Data: electron affinity, ionisation energy and band gap of 6 films that contain chlorine, each value calculated in VASP 6.6.1 with revTPSS. Before these calculations, the structures were relaxed with r2SCAN.

| crystal | crystal structure | film | electron affinity (eV) | ionisation energy (eV) | band gap (eV) |
|---|---|---|---|---|---|
| CsAgCl2(001) | Cmcm | 11.1 Å | 2.516 | 5.4 | 2.917 |
| LiAgCl2(10-10) | R-3m | 8.6 Å | 3.831 | 5.9 | 2.054 |
| KClO3(010) | P2_1/m | 8.4 Å | 1.119 | 6.6 | 5.511 |
| LiCl(110) | rock salt | 14.3 Å | 1.264 | 6.8 | 5.527 |
| Cs2SnCl6(111) | Fm-3m | 12.4 Å | 3.730 | 6.9 | 3.151 |
| CsClO4(001) | F-43m | 8.1 Å | 1.096 | 7.1 | 6.012 |

In the table, CsClO4(001) has the highest ionisation energy, at 7.1 eV, and CsAgCl2(001) has the lowest ionisation energy, at 5.4 eV. A higher ionisation energy generally goes with a larger band gap. An exception: LiAgCl2(10-10), with a higher ionisation energy than CsAgCl2(001) (5.9 eV against 5.4 eV), has a band gap of 2.054 eV, which is smaller than the 2.917 eV of CsAgCl2(001).